Each of the 6 crystals that contain oxygen in the table has been treated with rSCAN in Quantum ESPRESSO, and the band gap, effective hole mass and effective electron mass given there are the results of these calculations. For the structures themselves, a prior relaxation with PBE was used.

```
crystal                   band gap (eV)  hole mass (mₑ)  electron mass (mₑ)
MgO (rock salt)                    5.21            0.88                0.35
YAlO3 (cubic perovskite)           3.39            0.76                0.48
NbAlO4 (Cmmm)                      1.84            1.68                0.90
TaNbO5 (Cm)                        2.60            2.15                0.58
Li2TaPO6 (R-3)                     3.67            2.61                1.23
K3SO2 (P3)                         2.01            3.17                0.68
```

Where the effective hole mass is larger, the effective electron mass is usually larger too. The tendency is not without exceptions. Thus MgO has a larger effective hole mass than YAlO3 (0.88 mₑ against 0.76 mₑ), yet its effective electron mass is smaller: 0.35 mₑ compared with 0.48 mₑ. No crystal in the table exceeds Li2TaPO6 in effective electron mass (1.23 mₑ), and none falls below MgO (0.35 mₑ).